**A table of density, formation energy and mean nearest-neighbour distance for crystals of four elements**

The density, formation energy and mean nearest-neighbour distance shown for these 7 crystals of four elements are calculated values, obtained with PBEsol in VASP. Mean atomic masses are fixed by the formula alone and are not outputs of the calculations.

| crystal | density (g/cm³) | formation energy (eV/atom) | mean atomic mass (u) | mean nearest-neighbour distance (Å) |
|---|---|---|---|---|
| Y2GaAsN4 (Pm) | 5.20 | -0.78 | 47.31 | 1.9989 |
| SrLaScO4 (I4mm) | 5.54 | -3.37 | 47.93 | 2.1393 |
| AlB3Sb2As2 (Pm) | 5.14 | 0.31 | 56.60 | 2.2100 |
| Ti2TaVSe8 (Cmm2) | 6.12 | -0.79 | 79.95 | 2.4602 |
| SrHf2PbS6 (Amm2) | 6.11 | -1.45 | 84.42 | 2.5711 |
| Zr2AlRh4Bi (R-3m) | 10.29 | -0.74 | 103.76 | 2.6352 |
| Al2GaAu3Te6 (Cm) | 6.78 | -0.15 | 123.35 | 2.6388 |

- As a rule, though not without exceptions, the mean atomic mass is higher where the density is higher.
- One pair that goes against it is Y2GaAsN4 and AlB3Sb2As2. Although Y2GaAsN4 has the higher density, 5.20 g/cm³ compared with 5.14 g/cm³, its mean atomic mass of 47.31 u is lower than the 56.60 u of AlB3Sb2As2.
- AlB3Sb2As2 has the lowest density in the set, 5.14 g/cm³, while that of Zr2AlRh4Bi is the highest, at 10.29 g/cm³.
- Among the 3 crystals that contain aluminium, the mean density is 7.40 g/cm³, compared with 5.74 g/cm³ among the others.